Listed: longitudinal speed of sound, mean nearest-neighbour distance, elastic constant C33 and elastic constant C12 of 18 crystals that contain tungsten. All values were calculated with PBE in CP2K.

| crystal | structure | longitudinal speed of sound (km/s) | mean nearest-neighbour distance (Å) | C33 (GPa) | C12 (GPa) |
|---|---|---|---|---|---|
| WC | WC type | 7.07 | 2.2016 | 972 | 234.3 |
| WMo3 | P4/mmm | 6.02 | 2.7391 | 487 | 214.4 |
| Re3W | P4/mmm | 5.07 | 2.7014 | 455 | 201.0 |
| WN | WC type | 6.12 | 2.1955 | 705 | 193.1 |
| WP | I4_1md | 5.75 | 2.4648 | 330 | 183.2 |
| WN2 | P-6m2 | 7.37 | 1.6508 | 970 | 180.2 |
| TaW2 | I4/mmm | 4.84 | 2.7636 | 425 | 176.2 |
| WMoSiC | P3m1 | 6.78 | 2.2909 | 536 | 172.3 |
| NbW2 | I4/mmm | 5.17 | 2.7676 | 424 | 165.5 |
| TiW2 | I4/mmm | 4.59 | 2.7210 | 322 | 155.6 |
| WP | WC type | 5.97 | 2.4648 | 522 | 136.4 |
| WSiC2 | P3m1 | 6.73 | 1.9382 | 482 | 126.4 |
| WSiGe | I4mm | 5.99 | 2.6488 | 391 | 116.5 |
| WGe2 | I4/mmm | 5.40 | 2.7087 | 341 | 115.7 |
| PdW | P4/mmm | 5.06 | 2.7261 | 388 | 75.7 |
| WSn2 | P6_422 | 4.19 | 2.9415 | 227 | 69.3 |
| WS3 | P6/mmm | 5.59 | 2.3422 | 204 | 36.9 |
| WSe3 | P6/mmm | 4.25 | 2.4806 | 151 | 30.0 |

The longitudinal speed of sound and the elastic constant C33 tend to increase together. WP (I4_1md) and TaW2 run against this. WP (I4_1md) has the higher longitudinal speed of sound (5.75 km/s against 4.84 km/s), but its elastic constant C33, 330 GPa, is lower than the 425 GPa of TaW2. Of all entries, the longitudinal speed of sound is highest for WN2, at 7.37 km/s, and lowest for WSn2, at 4.19 km/s. Averaged over the 3 crystals that contain carbon, the longitudinal speed of sound is 6.86 km/s. Over the remaining crystals it is 5.43 km/s.